Below are 11 crystals of two elements with their Fermi velocity and density of states near the Fermi level. Each value was calculated in VASP 6.6.1 with r2SCAN. The crystal structures were relaxed with PBEsol before these calculations.

<table>
<tr><th>crystal</th><th>structure</th><th>mean Fermi velocity (×10⁵ m/s)</th><th>DOS within 0.2 eV of the Fermi level (states/eV per atom)</th></tr>
<tr><td>CoRh</td><td>C2/m</td><td>3.35</td><td>1.1</td></tr>
<tr><td>Fe3W</td><td>Cu3Au type</td><td>3.58</td><td>0.6</td></tr>
<tr><td>Ta2N</td><td>CdI2 type</td><td>6.76</td><td>0.4</td></tr>
<tr><td>Nb2Mo</td><td>Fmmm</td><td>6.39</td><td>0.8</td></tr>
<tr><td>FePt</td><td>P4/mmm</td><td>5.83</td><td>0.6</td></tr>
<tr><td>Ce3In</td><td>Cu3Au type</td><td>1.59</td><td>1.7</td></tr>
<tr><td>GaN</td><td>WC type</td><td>5.00</td><td>0.2</td></tr>
<tr><td>ZrNi</td><td>CsCl type</td><td>4.69</td><td>1.0</td></tr>
<tr><td>AlFe</td><td>CsCl type</td><td>3.21</td><td>1.0</td></tr>
<tr><td>Mg3Sc</td><td>Cu3Au type</td><td>4.80</td><td>0.8</td></tr>
<tr><td>ScAl3</td><td>Cu3Au type</td><td>7.93</td><td>0.3</td></tr>
</table>

- Among these crystals, the density of states near the Fermi level of Ce3In is highest, at 1.7 states/eV per atom. The density of states near the Fermi level of GaN is lowest, at 0.2 states/eV per atom.
- Crystals with a higher Fermi velocity mostly have a lower density of states near the Fermi level. There are exceptions.
- The trend does not hold for Ta2N and GaN. Fermi velocity: 6.76 ×10⁵ m/s for Ta2N, 5.00 ×10⁵ m/s for GaN. Density of states near the Fermi level: 0.4 states/eV per atom for Ta2N, 0.2 states/eV per atom for GaN. So Ta2N has the higher Fermi velocity, but its density of states near the Fermi level is higher.